Minimum direct gaps for a set of crystals that contain chlorine

We report the minimum direct gaps of 6 crystals that contain chlorine. The values were obtained from HSE06 calculations in VASP. The crystal structures had been relaxed beforehand with a different method, r2SCAN+D3(BJ). The mean atomic mass in the table is not a result of the calculations. It follows directly from the chemical formula.

| crystal | minimum direct gap (eV) | mean atomic mass (u) |
|---|---|---|
| BeCl2 (Ibam) | 8.13 | 26.6 |
| ScCl3 (R-3) | 5.40 | 37.8 |
| Cs2CaH2Cl2 (P4/mmm) | 5.05 | 54.1 |
| Rb2CaH2Cl2 (P4/mmm) | 4.95 | 40.6 |
| HgCl (I4/mmm) | 3.91 | 118.0 |
| LiBiSCl2 (Cmcm) | 3.23 | 63.8 |

There is a tendency for the mean atomic mass to be lower where the minimum direct gap is larger. The tendency does not hold for Cs2CaH2Cl2 and Rb2CaH2Cl2. Although Cs2CaH2Cl2 has a larger minimum direct gap, 5.05 eV compared with 4.95 eV, its mean atomic mass of 54.1 u is higher than the 40.6 u of Rb2CaH2Cl2. The minimum direct gap is largest for BeCl2 and smallest for LiBiSCl2.